**Calculated values of density and volume per atom for crystals of two elements**

The following table reports calculated density and volume per atom for 12 crystals of two elements, obtained with r2SCAN in VASP. Unlike the other columns, the mean atomic mass does not result from the calculations and is obtained from the formula alone.

| crystal | density (g/cm³) | mean atomic mass (u) | volume per atom (Å³) |
|---|---|---|---|
| In2S3 (P-3m1) | 4.59 | 65.16 | 23.57 |
| Li3Bi (P6_3/mmc) | 4.80 | 57.45 | 19.86 |
| YZn2 (P6_3/mmc) | 6.47 | 73.22 | 18.79 |
| MgO (Pm-3n) | 2.33 | 20.15 | 14.38 |
| PdBi (P2_1/c) | 12.19 | 157.70 | 21.49 |
| Ta3Si (P4_2/n) | 14.09 | 142.73 | 16.82 |
| AgSn (P3m1) | 8.45 | 113.29 | 22.27 |
| AlPt4 (I4/m) | 17.84 | 161.46 | 15.03 |
| SiC (Pmma) | 3.13 | 20.05 | 10.63 |
| Cu2S (P4_32_12) | 6.05 | 53.05 | 14.56 |
| SiSe2 (Fd-3m) | 2.12 | 62.01 | 48.62 |
| In2S3 (R-3c) | 4.85 | 65.16 | 22.32 |

With a density of 17.84 g/cm³, AlPt4 stands at the upper end of the range, while SiSe2, at 2.12 g/cm³, marks the lower end. For the majority of entries, a crystal whose mean atomic mass is higher than that of another also has a higher density. For In2S3 (P-3m1) and Cu2S the trend is reversed: In2S3 (P-3m1) has the higher mean atomic mass of the two (65.16 u against 53.05 u), while its density is lower (4.59 g/cm³ against 6.05 g/cm³). The lower density of In2S3 (P-3m1) despite its heavier atoms follows from the room they occupy: the volume per atom is 23.57 Å³, against 14.56 Å³ for Cu2S. As density equals the mean atomic mass divided by the volume per atom, the larger volume outweighs the larger mass.